## Crystals of space group P3m1 that contain tellurium, calculated elastic constant C44, lattice parameter a and elastic constant C12

The table below lists the elastic constant C44, lattice parameter a and elastic constant C12 of 8 crystals of space group P3m1 that contain tellurium, calculated at the PBEsol level with VASP.

```
crystal     C44 (GPa)  a (Å)  C12 (GPa)
CaMgTe2           2.9  4.737       25.2
Sn3TeSeS         51.0  4.241       28.2
Cd2HgTe2Se       12.0  4.510       34.5
Zn3HgTe4         16.7  4.356       35.7
Hg6Te3Se2S       12.1  4.450       36.2
Zn2HgTe2S        16.8  4.226       36.9
Zn2Hg2TeS3       13.7  4.047       45.0
Pt2Te2SeS        43.2  3.872       63.5
```

A larger lattice parameter a tends to go with a lower elastic constant C44, although not in every case. Compare Sn3TeSeS with Zn2Hg2TeS3: lattice parameter a 4.241 Å against 4.047 Å, elastic constant C44 51.0 GPa against 13.7 GPa. Here the larger lattice parameter a comes with a higher elastic constant C44, contrary to the tendency.